# Electron affinity and ionisation energy of sheets that contain gallium

The electron affinity and ionisation energy in the following table were computed in GPAW with PBE+D3, for 6 sheets that contain gallium. The relaxation of the structures was done separately, with PBE+D3(BJ), before these calculations.

| crystal | form | electron affinity (eV) | ionisation energy (eV) |
|---|---|---|---|
| GaSe | single layer | 3.52 | 5.6 |
| Ga2TeSe | 2 layers | 3.62 | 4.7 |
| Ga2SeS | 4 layers | 3.64 | 5.1 |
| GaInSe2 | single layer | 3.93 | 5.7 |
| GaIn2Se3 | single layer | 4.00 | 5.6 |
| GaInS2 | 2 layers | 4.36 | 5.9 |

GaInS2 has the highest ionisation energy in the table, 5.9 eV, and Ga2TeSe the lowest, 4.7 eV. Crystals with a higher ionisation energy mostly have a larger electron affinity as well. GaSe and Ga2SeS go against this. The ionisation energy of GaSe is higher (5.6 eV against 5.1 eV), but its electron affinity is smaller than that of Ga2SeS (3.52 eV against 3.64 eV). On average, the ionisation energy is 5.7 eV for the 3 crystals that contain indium and 5.1 eV for the remaining ones.